This entry collects minimum direct gap and electron affinity for 9 films with (11-20) faces that contain arsenic. The values come from r2SCAN calculations carried out in the unnamed plane-wave code. All structures used here had previously been relaxed with PBEsol.

| crystal | crystal structure | film | minimum direct gap (eV) | electron affinity (eV) |
|---|---|---|---|---|
| Ga3AlAs4(11-20) | R3m | 8.0 Å | 1.800 | 4.03 |
| Cd4As2S(11-20) | P3m1 | 6.7 Å | 1.361 | 3.99 |
| GaInAs2(11-20) | R3m | 10.4 Å | 1.161 | 4.07 |
| Ga4SbAsP2(11-20) | R3m | 10.0 Å | 1.136 | 4.21 |
| In2AsP(11-20) | R3m | 8.5 Å | 1.416 | 3.88 |
| AlInAs2(11-20) | R3m | 10.4 Å | 1.452 | 4.23 |
| Ga5AsP4(11-20) | R3m | 5.8 Å | 0.768 | 4.97 |
| In2SbAs(11-20) | R3m | 11.1 Å | 0.758 | 4.12 |
| GaAlAs2(11-20) | R3m | 14.0 Å | 1.498 | 4.30 |

In terms of minimum direct gap, Ga3AlAs4(11-20) comes top with 1.800 eV and In2SbAs(11-20) bottom with 0.758 eV. Knowing the electron affinity of a crystal in this set gives little indication of its minimum direct gap.

Averaged over the 3 crystals that contain aluminium, the minimum direct gap is 1.583 eV, compared with 1.100 eV for the others. Ga3AlAs4(11-20) and GaInAs2(11-20) have almost the same electron affinity (4.03 eV and 4.07 eV) but clearly different values of minimum direct gap (1.800 eV and 1.161 eV).